Minimum direct gaps for a set of crystals that contain zinc

For 13 crystals that contain zinc, the minimum direct gaps were calculated with PBE using CP2K. The results are given below. The geometries used here had been relaxed with PBEsol. The mean atomic mass in the table is taken from the chemical formula, not from the calculations.

| crystal | minimum direct gap (eV) | mean atomic mass (u) |
|---|---|---|
| Mg3Zn2O5 (R-3m) | 2.8 | 28.4 |
| TiZnCu2S4 (I-4) | 1.1 | 46.1 |
| Sc4ZnCdSe8 (C2) | 2.0 | 70.7 |
| Zn2GaAgO4 (P2/m) | 0.9 | 46.5 |
| Sc2Zn2AlGaO8 (Pm) | 2.8 | 31.8 |
| ZrZnO3 (R3c) | 3.8 | 40.9 |
| Mg3ZnO4 (Pmm2) | 2.9 | 25.3 |
| Zn3P2 (P4_2/nmc) | 0.3 | 51.6 |
| ZnSiN2 (R-3m) | 2.9 | 30.4 |
| MgZnO2 (Pmc2_1) | 2.0 | 30.4 |
| ZnO (rock salt) | 2.3 | 40.7 |
| Mg3Zn2O5 (I4/mmm) | 3.3 | 28.4 |
| Zn3TeO6 (R3) | 1.2 | 42.0 |

Across the table, the minimum direct gap generally falls as the mean atomic mass rises. ZrZnO3 and Mg3Zn2O5 (R-3m) run against this tendency: ZrZnO3 has the higher mean atomic mass (40.9 u against 28.4 u), yet its minimum direct gap is larger (3.8 eV against 2.8 eV). Sc4ZnCdSe8 and TiZnCu2S4 form a further exception: Sc4ZnCdSe8 has the higher mean atomic mass (70.7 u against 46.1 u), yet its minimum direct gap is larger than that of TiZnCu2S4 (2.0 eV against 1.1 eV). The minimum direct gap ranges from 0.3 eV for Zn3P2 to 3.8 eV for ZrZnO3.